Calculated formation energy and lattice parameter a of crystals of space group Pm-3n

The table below gives the formation energy and lattice parameter a of 11 crystals of space group Pm-3n, calculated with PBE in VASP.

```
crystal,formation energy (eV/atom),a (Å)
V3Pb,0.24,5.0241
RuW3,0.08,4.9876
TcW3,0.05,5.0074
In3Au,0.00,5.8323
V3Sn,-0.07,4.9627
Ta3Ge,-0.15,5.1767
Nb3Sn,-0.17,5.3160
Hf3Ge,-0.22,5.4424
V3Ge,-0.34,4.7651
V3Si,-0.47,4.7025
ZnPd3O4,-0.57,5.7484
```

The largest lattice parameter a in the table belongs to In3Au, at 5.8323 Å, and the smallest to V3Si, at 4.7025 Å. Within this set of crystals, the lattice parameter a cannot be read off from the formation energy.